### Crystals that contain potassium: minimum direct gaps

I calculated the minimum direct gaps for 7 crystals that contain potassium with vdW-DF-C09, using SIESTA, and list the results below. All structures used here had first been relaxed with r2SCAN. The mean atomic mass column comes from the formula alone, not from the calculations.

```json
[
  {"crystal": "KMgScH6 (P-6m2)", "mean atomic mass (u)": 12.7, "minimum direct gap (eV)": 1.3},
  {"crystal": "KYMgH6 (P3m1)", "mean atomic mass (u)": 17.6, "minimum direct gap (eV)": 2.3},
  {"crystal": "KLaMgH6 (P3m1)", "mean atomic mass (u)": 23.2, "minimum direct gap (eV)": 2.8},
  {"crystal": "K6ZnCdH10 (I-42m)", "mean atomic mass (u)": 23.5, "minimum direct gap (eV)": 3.6},
  {"crystal": "KMgBiH6 (P3m1)", "mean atomic mass (u)": 30.9, "minimum direct gap (eV)": 2.8},
  {"crystal": "K2PtC2 (P-3m1)", "mean atomic mass (u)": 59.5, "minimum direct gap (eV)": 1.0},
  {"crystal": "K2SnBr6 (P2_1/c)", "mean atomic mass (u)": 75.1, "minimum direct gap (eV)": 1.7}
]
```

I find the largest value of minimum direct gap for K6ZnCdH10, 3.6 eV, and the smallest for K2PtC2, 1.0 eV. For these crystals, minimum direct gap and mean atomic mass appear unrelated.